This data set lists the birefringence and static permittivity of 7 crystals that contain oxygen, all calculated with r2SCAN+D4 in the unnamed plane-wave code.

| crystal | structure | birefringence, extraordinary less ordinary index | static relative permittivity |
|---|---|---|---|
| SiO2 | Pa-3 | 0.00 | 14.1 |
| La2AlInO6 | R-3 | −0.08 | 29.9 |
| Be4SO3 | P-43m | 0.00 | 9.2 |
| SrSiO3 | cubic perovskite | 0.00 | 19.6 |
| Li2O | antifluorite | 0.00 | 6.9 |
| Sr3CaO4 | Pm-3m | 0.00 | 36.3 |
| Mg2ZnO3 | P-3m1 | −0.02 | 13.2 |

The static permittivity is highest for Sr3CaO4, with 36.3, and lowest for Li2O, with 6.9. There is no evident connection between the birefringence and the static permittivity of the crystals listed here.